# Calculated band gap and density of crystals of space group Cm that contain arsenic

We ran PBE+D3(BJ) calculations in CP2K for 6 crystals of space group Cm that contain arsenic. The table gives the resulting band gap and density for each of them.

| crystal | band gap (eV) | density (g/cm³) |
|---|---|---|
| AlGa3In2Sb2As4 | 0.00 | 5.21 |
| AlInAuAs3 | 0.00 | 6.20 |
| In5SbAs3P | 0.00 | 5.37 |
| Ga5SbAs3P | 0.22 | 5.10 |
| Ga3In2As3P2 | 0.28 | 5.01 |
| Al5SbAs3P | 1.06 | 3.62 |

In the series Al5SbAs3P 1.06 eV, Ga5SbAs3P 0.22 eV, In5SbAs3P 0.00 eV, only one element changes, moving down its group, and the band gap falls at every step. The band gap and the density pull in opposite directions. A larger band gap usually means a lower density.

Calculations like these don't tell us whether all of these crystals can actually be made, and some of them exist only on paper.